We calculate the mean nearest-neighbour distance and density of 8 crystals that contain iridium with PBE, running VASP 6.6.1, and collect the results in this table. The formula alone fixes the mean atomic mass, so this column is not a calculated result. These calculations do not show whether all of these crystals can be made, and some exist only on paper.

| crystal | structure | mean atomic mass (u) | mean nearest-neighbour distance (Å) | density (g/cm³) |
|---|---|---|---|---|
| RhIr | P4/mmm | 147.6 | 2.7188 | 17.191 |
| NiPt2IrGe2 | P-4m2 | 131.1 | 2.4409 | 14.564 |
| NiCu3Ir2 | P-3m1 | 105.6 | 2.5736 | 13.564 |
| LaIr2Si2 | P4/nmm | 115.9 | 2.6098 | 10.807 |
| IrSn2 | fluorite | 143.2 | 2.7857 | 10.718 |
| Ir2RuWO8 | P2/m | 66.4 | 1.9715 | 9.954 |
| MgIrPb2O6 | Fm-3m | 72.7 | 2.1292 | 9.425 |
| TiAl3Ir2 | P-3m1 | 85.5 | 2.6542 | 9.351 |

As a rule, though not without exceptions, the mean nearest-neighbour distance is larger where the mean atomic mass is higher. NiPt2IrGe2 and TiAl3Ir2 run against this tendency: NiPt2IrGe2 has the higher mean atomic mass (131.1 u against 85.5 u), yet its mean nearest-neighbour distance is smaller (2.4409 Å against 2.6542 Å). Ir2RuWO8 shows the smallest mean nearest-neighbour distance (1.9715 Å), while IrSn2 shows the largest (2.7857 Å).